# The maximum zone-centre phonon frequency without LO shift, minimum optical phonon frequency and volume per atom of crystals of space group R3m that contain arsenic

Calculations with PET-OMat-S, performed in UPET, provide the maximum zone-centre phonon frequency without LO shift, minimum optical phonon frequency and volume per atom of 17 crystals of space group R3m that contain arsenic, which are shown in the table.

| crystal | max. phonon at Γ, no LO shift (cm⁻¹) | min. optical phonon at Γ (cm⁻¹) | volume per atom (Å³) |
|---|---|---|---|
| Al2Ga3Sb2As3 | 350.92 | 37 | 26.263 |
| AlGa4As5 | 357.16 | 43 | 23.765 |
| CuGeAsSe | 268.88 | 53 | 22.610 |
| Ga5Sb3AsP | 327.09 | 34 | 26.900 |
| Al7As5P2 | 438.66 | 42 | 22.746 |
| Al4CdAs4S | 439.09 | 41 | 23.963 |
| Al4InAs4N | 678.37 | 24 | 21.819 |
| In5As3P2 | 302.42 | 33 | 28.348 |
| AlInAs2 | 335.06 | 53 | 26.444 |
| GaIn6SbAs6 | 234.10 | 24 | 29.713 |
| Lu3AsSe3 | 189.77 | 43 | 24.074 |
| AlIn4As3P2 | 354.42 | 34 | 27.080 |
| MgRhAs2 | 249.84 | 37 | 23.685 |
| Al4As3P | 426.71 | 60 | 22.847 |
| Al4As2PN | 670.62 | 56 | 19.352 |
| V2MnCoAs2 | 321.40 | 132 | 14.114 |
| InBAsP | 692.04 | 77 | 19.898 |

In general, the minimum optical phonon frequency is lower where the volume per atom is larger, with some exceptions. Not every pair follows this rule. With 26.444 Å³ against 21.819 Å³, AlInAs2 has a larger volume per atom than Al4InAs4N, but its minimum optical phonon frequency is higher: 53 cm⁻¹ compared with 24 cm⁻¹. Among the crystals in the table, GaIn6SbAs6 has the largest volume per atom, at 29.713 Å³, and V2MnCoAs2 the smallest, at 14.114 Å³. The mean volume per atom is 27.625 Å³ among the 3 crystals that contain antimony and 22.910 Å³ among those that do not.